## Calculated longitudinal speed of sound, shear modulus and volume per atom for crystals of four elements

We calculated longitudinal speed of sound, shear modulus and volume per atom for 12 crystals of four elements. All values come from r2SCAN calculations carried out in the unnamed code.

| crystal | structure | longitudinal speed of sound (km/s) | shear modulus (GPa) | volume per atom (Å³) |
|---|---|---|---|---|
| WMoSiGe3 | Cm | 6.45 | 166.01 | 14.63 |
| HfTiCO | P4/mmm | 6.91 | 156.37 | 10.96 |
| Al4NiIr2Ru | Pmmm | 6.16 | 129.30 | 12.98 |
| Mg4SiGeO8 | F-43m | 9.23 | 117.45 | 9.69 |
| K2TaBiO6 | Fm-3m | 6.63 | 108.51 | 13.49 |
| Sr2LiReO6 | Fm-3m | 5.39 | 60.29 | 12.08 |
| ZrHfSiGe | P4/mmm | 4.95 | 53.54 | 19.78 |
| Al5Ga3As4N4 | Cm | 6.13 | 45.92 | 16.63 |
| Al4GeSb2Se | I-42m | 5.11 | 33.52 | 26.57 |
| Zn5CdTe5S | P3m1 | 3.80 | 21.80 | 28.08 |
| Cd2HgSe2S | I-4m2 | 3.48 | 15.16 | 27.87 |
| CdHg3SeS3 | Amm2 | 3.31 | 14.61 | 26.72 |

The largest volume per atom in the table belongs to Zn5CdTe5S (28.08 Å³), the smallest to Mg4SiGeO8 (9.69 Å³). In most pairs of crystals, the one with the larger volume per atom has the lower longitudinal speed of sound.

The tendency does not hold for WMoSiGe3 and Sr2LiReO6. Although the volume per atom of WMoSiGe3 is larger (14.63 Å³ compared with 12.08 Å³), its longitudinal speed of sound of 6.45 km/s is higher than the 5.39 km/s of Sr2LiReO6. The mean volume per atom is 27.56 Å³ for the 3 crystals that contain cadmium and 15.20 Å³ for all other entries.